# Crystals of space group R-3m that contain nitrogen: basal-plane thermal expansion coefficient at 300 K and Debye temperature

Below are PBEsol results for 12 crystals of space group R-3m that contain nitrogen. The calculations were run in VASP and give the basal-plane thermal expansion coefficient at 300 K and Debye temperature of each crystal.

```
crystal,basal-plane thermal expansion coefficient at 300 K (×10⁻⁶/K),elastic Debye temperature (K)
GaAlN2,8.82,876.8
ZrTiN2,6.91,766.5
YSc2InN4,8.99,645.0
ScGaIn2N4,12.15,561.0
CaCN2,13.51,398.6
TiSiN2,6.78,1123.0
CdCN2,13.01,319.7
ZrHfN2,6.24,576.0
Y2ScAlN4,9.84,674.6
Zr2CN,5.77,723.8
InAlN2,9.63,674.5
NaTaN2,15.28,509.8
```

Of all crystals listed, TiSiN2 has the highest Debye temperature (1123.0 K). CdCN2 has the lowest Debye temperature (319.7 K). Debye temperature and basal-plane thermal expansion coefficient at 300 K tend to move in opposite directions. Where the Debye temperature is higher, the basal-plane thermal expansion coefficient at 300 K is usually smaller.

GaAlN2 and ZrHfN2 run against this trend. GaAlN2 has the higher Debye temperature (876.8 K against 576.0 K). Yet its basal-plane thermal expansion coefficient at 300 K is larger, at 8.82 ×10⁻⁶/K against 6.24 ×10⁻⁶/K. The tendency also fails for TiSiN2 compared with Zr2CN. The Debye temperature is 1123.0 K for TiSiN2 and 723.8 K for Zr2CN, so TiSiN2 has the higher Debye temperature. The basal-plane thermal expansion coefficient at 300 K is 6.78 ×10⁻⁶/K for TiSiN2 and 5.77 ×10⁻⁶/K for Zr2CN, so that of TiSiN2 is larger. The 3 crystals that contain carbon have a mean Debye temperature of 480.7 K. For the others, the mean is 711.9 K.